We consider 16 films that contain platinum. Their work function, density of states near the Fermi level and surface energy were computed in VASP 6.6.1 at the PBEsol level and are listed below.

```
crystal             crystal structure    film  work function (eV)  DOS within 0.2 eV of the Fermi level (states/eV per atom)  surface energy (J/m²)
Ni6Pt(100)                       C2/m   5.0 Å               4.730                                                      1.766                   2.71
Ti2CoPtSi2(010)                P2_1/m   3.7 Å               4.685                                                      0.735                   2.43
CoNi2Pt2(010)                    Imm2   7.2 Å               5.264                                                      1.392                   2.39
NiPtSi2(010)                   Pmc2_1  11.6 Å               4.764                                                      0.501                   2.33
Al5Co4Pt(110)                  P4/mmm   7.9 Å               4.947                                                      0.685                   2.29
Al4Co2NiPt(110)                P4/mmm   9.9 Å               4.962                                                      0.593                   2.03
Al5Ni4Pt(110)                  P4/mmm   4.1 Å               4.888                                                      0.723                   1.76
GdPt3(111)                 Cu3Au type  11.8 Å               4.315                                                      0.887                   1.75
PdPtSiGe(010)                  Pmc2_1  18.3 Å               4.345                                                      0.326                   1.72
PtSi(010)                        Pnma   7.2 Å               4.941                                                      0.373                   1.72
NiPtGe(100)                      Pmmn   5.6 Å               4.961                                                      0.580                   1.45
ZrPtSi2(100)                   Pmn2_1   6.1 Å               4.344                                                      0.504                   1.43
Al2CuPt(100)                     P2_1   4.7 Å               4.580                                                      0.344                   1.27
InPt2As(100)                   Pmn2_1   7.4 Å               4.633                                                      0.380                   1.17
PtGe(010)                        Pnma   3.7 Å               4.963                                                      0.297                   0.93
Ba2SrPt3Sb3(10-10)                R32   9.1 Å               3.439                                                      0.550                   0.77
```

Among these crystals, the density of states near the Fermi level of Ni6Pt(100) is highest, namely 1.766 states/eV per atom. That of PtGe(010) is lowest, namely 0.297 states/eV per atom. The surface energy and the density of states near the Fermi level tend to rise together. Where the surface energy is higher, the density of states near the Fermi level is mostly higher too. Compare PdPtSiGe(010) and Ba2SrPt3Sb3(10-10). The surface energy of PdPtSiGe(010) is higher, at 1.72 J/m² against 0.77 J/m². Yet its density of states near the Fermi level is lower: 0.326 states/eV per atom against 0.550 states/eV per atom. The 6 crystals that contain nickel have a mean density of states near the Fermi level of 0.926 states/eV per atom. For the others, the mean is 0.508 states/eV per atom. Take Ti2CoPtSi2(010), with a surface energy of 2.43 J/m², and CoNi2Pt2(010), with 2.39 J/m². The two are close. The density of states near the Fermi level, at 0.735 states/eV per atom and 1.392 states/eV per atom, is not.